# Band gap on the k-point mesh and net spin moment per atom outside the frozen 4f shells for a set of crystals that contain praseodymium

Listed below are 12 crystals that contain praseodymium together with their band gap on the k-point mesh and net spin moment per atom outside the frozen 4f shells, as calculated in VASP at the PBE+U level. A gap below 0.1 eV counts as zero. The column of mean atomic masses needs no calculation, since it comes straight from the formula.

| crystal | gap on the k-point mesh (eV) | mean atomic mass (u) | net moment per atom, without frozen 4f (μB) |
|---|---|---|---|
| PrFeO3 (Pnma) | 2.86 | 49.0 | 0.00 |
| Sr6Pr2Fe4O15 (C2) | 2.98 | 47.1 | 0.00 |
| Pr2Mn3Sb3O14 (C2/m) | 1.17 | 47.1 | 0.18 |
| PrFe4Co3O12 (Im-3) | 0.43 | 36.7 | 0.20 |
| BaPr3Ni2O8 (Amm2) | 0.59 | 57.5 | 0.21 |
| PrCrTeO6 (P-31c) | 2.70 | 46.3 | 0.33 |
| PrGdNi12P7 (P-6) | 0.00 | 58.1 | 0.34 |
| Pr2MnNiO6 (P2_1/c) | 1.67 | 49.1 | 0.50 |
| Ba2PrMn3O9 (P-3c1) | 0.00 | 48.3 | 0.67 |
| SrPrMn2O6 (Pmn2_1) | 0.00 | 43.4 | 0.70 |
| PrGdS3 (Cmcm) | 0.65 | 78.9 | 1.40 |
| PrGdIn (Pnma) | 0.00 | 137.7 | 2.62 |

The 9 crystals that contain oxygen have a mean net spin moment per atom outside the frozen 4f shells of 0.31 μB, the others a mean of 1.45 μB. The band gap on the k-point mesh and the net spin moment per atom outside the frozen 4f shells tend to move in opposite directions: a larger band gap on the k-point mesh mostly goes with a smaller net spin moment per atom outside the frozen 4f shells. The trend does not hold for Pr2MnNiO6 and PrFe4Co3O12. Although the band gap on the k-point mesh of Pr2MnNiO6 is larger (1.67 eV against 0.43 eV), its net spin moment per atom outside the frozen 4f shells of 0.50 μB is larger than the 0.20 μB of PrFe4Co3O12.